Results for crystals of space group R3 that contain nitrogen: formation energy and band gap

For 14 crystals of space group R3 that contain nitrogen, the formation energy and band gap were calculated with PBEsol using VASP 6.6.1, and the results are given below. Mean atomic masses were taken from the formulas and did not come from the calculations.

| crystal | formation energy (eV/atom) | band gap (eV) | mean atomic mass (u) |
|---|---|---|---|
| Zr3Hf3C2N2 | -1.163 | 0.00 | 86.1 |
| CrW3Mo2N6 | -0.529 | 0.00 | 73.3 |
| GaIn5N6 | -0.110 | 0.00 | 60.7 |
| ScIn5N6 | -0.313 | 0.60 | 58.6 |
| AlIn5N6 | -0.252 | 0.26 | 57.1 |
| Hf3Si3N8 | -1.303 | 2.72 | 52.3 |
| Ge4P5N3 | 0.162 | 0.00 | 40.6 |
| ScAlGa3InN6 | -0.815 | 1.82 | 40.0 |
| ScGa5N6 | -0.782 | 2.20 | 39.8 |
| InBN2 | -0.192 | 0.00 | 38.4 |
| Mg2Ge2N3Cl3 | -0.730 | 1.84 | 34.2 |
| Al5GaN6 | -1.369 | 3.69 | 24.1 |
| ScAl5N6 | -1.525 | 3.78 | 22.0 |
| ScBN2 | -1.165 | 0.65 | 20.9 |

For ScAl5N6 3.78 eV, ScGa5N6 2.20 eV, ScIn5N6 0.60 eV, in which one element moved down its group, the band gap went down at every step. Crystals with a higher formation energy mostly had a smaller band gap. ScIn5N6 was an exception when compared with Zr3Hf3C2N2. Its formation energy was higher, -0.313 eV/atom against -1.163 eV/atom, and yet its band gap was larger, 0.60 eV against 0.00 eV. The comparison of ScGa5N6 with ScBN2 gave another exception. ScGa5N6 had the higher formation energy, at -0.782 eV/atom against -1.165 eV/atom, and yet its band gap was larger, at 2.20 eV against 0.65 eV. Of the entries, 4 contain aluminium. Their mean band gap was 2.39 eV, compared with 0.80 eV for the others. It was not shown by calculations of this kind that all of these crystals can be made, and some exist only on paper.